For 12 crystals of space group F-43m that contain oxygen the table gives lattice parameters a. The numbers were calculated with PBEsol, run in Quantum ESPRESSO. Mean atomic mass is read off the composition, so it is not a result of the runs.

```
crystal     mean atomic mass (u)  a (Å)
CaLaTiAlO6                    35   7.60
Cu8SeSO2                      54   9.20
TaCdSbO6                      57   7.82
BaSnSO6                       43   7.60
BaNaSnBiO6                    58   8.29
BaSrTiPbO6                    58   8.18
MgAl4HgO8                     33   8.31
Be4TeO7                       23   7.61
Al4NiPdO8                     29   8.21
KLaZrNbO6                     46   8.12
NaLiTi4O8                     25   8.50
SrCaZrSnO6                    43   8.15
```

The lattice parameter a barely separates BaNaSnBiO6 (8.29 Å) from MgAl4HgO8 (8.31 Å). The mean atomic mass does: 58 u against 33 u. Plot mean atomic mass against lattice parameter a for this set and you get a scatter without an obvious trend.